**Calculated density of states near the Fermi level and net spin moment per atom for films with (100) faces**

This table gives calculated density of states near the Fermi level and net spin moment per atom of 8 films with (100) faces. The calculations were done with WC in SIESTA. Structure relaxation had been done beforehand with PBEsol.

```
crystal	crystal structure	film	DOS within 0.2 eV of the Fermi level (states/eV per atom)	net moment per atom (μB)
TiVO4(100)	P-42_1m	4.6 Å	0.358	0.16
HfVO4(100)	P-42_1m	4.7 Å	0.454	0.17
V5Se2O8(100)	–	11 Å, Se at the surface	0.468	0.35
LaMnRuSi2(100)	I-4m2	8.1 Å	0.625	0.54
Mn2As(100)	P4/nmm	8.9 Å	0.745	1.79
Fe3NiP2(100)	Pmn2_1	5.3 Å	0.928	0.89
Co2C(100)	Pnnm	10.8 Å	0.940	0.23
MnFeNi(100)	I4mm	3.6 Å	1.173	2.29
```

MnFeNi(100) and TiVO4(100) mark the two ends of the range in density of states near the Fermi level, with 1.173 states/eV per atom and 0.358 states/eV per atom. For most crystals, the higher the density of states near the Fermi level, the larger the net spin moment per atom.

Co2C(100) and LaMnRuSi2(100) go against this. Co2C(100) has the higher density of states near the Fermi level (0.940 states/eV per atom against 0.625 states/eV per atom), yet its net spin moment per atom, 0.23 μB, is smaller than that of LaMnRuSi2(100), 0.54 μB. Crystals that contain vanadium, 3 in number, average 0.427 states/eV per atom in density of states near the Fermi level, compared with 0.882 states/eV per atom for the rest.